Listed below are 17 tungsten-doped crystals. For each, the distance to the site's neighbours and change in volume per atom were calculated with MACE-MPA-0, using MACE.

```
crystal	crystal structure	defect	mean distance to neighbours (Å)	change in volume (%)
ScCd3	P6_3/mmc	W-doped, cell of 24 atoms	3.042	-3.14
ScN	rock salt	W-doped, cell of 32 atoms	2.156	-2.02
ScTaMo4	F-43m	W-doped, cell of 24 atoms	3.125	-0.58
NbFeSb	half-Heusler	W-doped, cell of 24 atoms	2.532	-0.54
TiS	NiAs type	W-doped, cell of 36 atoms	2.475	-0.48
Nb4N3	I4/mmm	W-doped, cell of 35 atoms	2.194	-0.42
TaNbCo6	P4/mmm	W-doped, cell of 32 atoms	2.546	-0.42
ScGaIn2O6	R3	W-doped, cell of 40 atoms	2.127	-0.18
ZnS	P6_3mc	W-doped, cell of 32 atoms	2.329	-0.13
TiCo	CsCl type	W-doped, cell of 32 atoms	2.633	-0.03
TaNbO5	Immm	W-doped, cell of 28 atoms	1.989	0.07
Hf2Mo2C3	R3m	W-doped, cell of 28 atoms	2.128	0.16
PbSb2O6	P-31m	W-doped, cell of 54 atoms	2.011	0.50
BiVO4	I4_1/amd	W-doped, cell of 36 atoms	1.811	1.86
TiCrC2	R-3m	W-doped, cell of 28 atoms	2.103	2.20
Cu2ZnSnS4	I-42m	W-doped, cell of 32 atoms	2.274	3.21
VO2	P4_2/mnm	W-doped, cell of 24 atoms	1.951	3.50
```

Among these crystals, the distance to the site's neighbours is largest for W-doped ScTaMo4 (3.125 Å). It is smallest for W-doped BiVO4 (1.811 Å). A larger distance to the site's neighbours tends to go with a smaller change in volume per atom. The rule does not hold for every pair. W-doped TiCo and W-doped ScN form an exception. The distance to the site's neighbours of W-doped TiCo is 2.633 Å, against 2.156 Å for W-doped ScN. The change in volume per atom of W-doped TiCo is -0.03 %, which is larger than the -2.02 % of W-doped ScN. The 5 crystals that contain oxygen have a mean distance to the site's neighbours of 1.978 Å. The other crystals have a mean of 2.461 Å.